For 9 silicon-doped crystals, the distance to the site's neighbours and substitution energy given below were calculated with MACE-MPA-0 using MACE.

```
crystal	crystal structure	defect	mean distance to neighbours (Å)	substitution energy (eV)
Al5GaAs2N4	P3m1	Si-doped, cell of 48 atoms	2.3044	5.34
ZrHf3O8	I-42m	Si-doped, cell of 24 atoms	1.6931	2.88
TiHgN2	P3m1	Si-doped, cell of 36 atoms	2.5369	2.87
Al2Ga2SbAs3	Amm2	Si-doped, cell of 48 atoms	2.4773	1.34
AlGa2As3	P3m1	Si-doped, cell of 24 atoms	2.4297	0.81
Al2GePbI2	–	Si-doped, sheet, cell of 24 atoms	2.7614	0.32
Cr3Ge2	P-6m2	Si-doped, cell of 30 atoms	2.3388	-0.33
Sc3Ga2InN6	Cm	Si-doped, cell of 48 atoms	2.0473	-1.00
ScBS3	I-4m2	Si-doped, cell of 25 atoms	2.2002	-1.41
```

Among the crystals listed, Si-doped Al5GaAs2N4 has the highest substitution energy, at 5.34 eV, and Si-doped ScBS3 the lowest substitution energy, at −1.41 eV. No consistent trend connects the distance to the site's neighbours with the substitution energy in this table. The energies listed apply to neutral defects, taking the pure elements as the source and sink of exchanged atoms.